Here we look at 10 crystals that contain silicon. The table shows their formation energy, density and density of states near the Fermi level. We calculated these values with r2SCAN+rVV10, using the unnamed plane-wave code.

| crystal | formation energy (eV/atom) | density (g/cm³) | DOS within 0.2 eV of the Fermi level (states/eV per atom) |
|---|---|---|---|
| TaPdSi (P-62m) | −0.56 | 11.748 | 0.76 |
| CoPtSi2 (Pmc2_1) | −0.60 | 9.836 | 0.19 |
| Pd2SiGe (P2_1) | −0.32 | 8.514 | 0.26 |
| SiSnPbC (R3m) | 0.18 | 7.709 | 0.34 |
| HfTiSi2Ge2 (F222) | −0.45 | 7.511 | 0.33 |
| CoPtSi4 (R-3m) | −0.44 | 7.220 | 0.18 |
| ZrNi2Si2 (I4/mmm) | −0.86 | 6.528 | 0.55 |
| ZrNiSi2Ge2 (C2) | −0.04 | 6.232 | 0.47 |
| ZrSiGe (F222) | −0.56 | 6.178 | 0.31 |
| TiSiGe (F222) | −0.48 | 5.562 | 0.34 |

Let us start with the density. TaPdSi has the highest density in the table, at 11.748 g/cm³. TiSiGe has the lowest, at 5.562 g/cm³. The density of states near the Fermi level does not rise or fall in any clear way with the density. For these crystals, the two seem unrelated.